The table lists the maximum gap near the Fermi level and maximum atomic spin moment of 6 point defects in crystals that contain carbon, calculated with LDA in CP2K. Before these calculations, the structures were relaxed with r2SCAN.

| crystal | crystal structure | defect | max. gap near the Fermi level (eV) | max. spin moment of an atom (μB) |
|---|---|---|---|---|
| TiSiC2 | R3m | N-doped, cell of 48 atoms | 0.38 | 0.157 |
| K2CO3 | C2/c | 25% B | 3.53 | 0.343 |
| CO2 | P4_12_12 | 25% Sb | 2.95 | 0.398 |
| Al4SeC2S | I-4 | Sb-doped, cell of 64 atoms | 0.79 | 0.480 |
| SiC | R3m | 14.3% Bi | 0.65 | 0.707 |
| ZnCO3 | R-3c | C vacancy, cell of 39 atoms | 2.21 | 1.170 |

Across the entries, the maximum atomic spin moment and the maximum gap near the Fermi level varied without a clear pattern between them.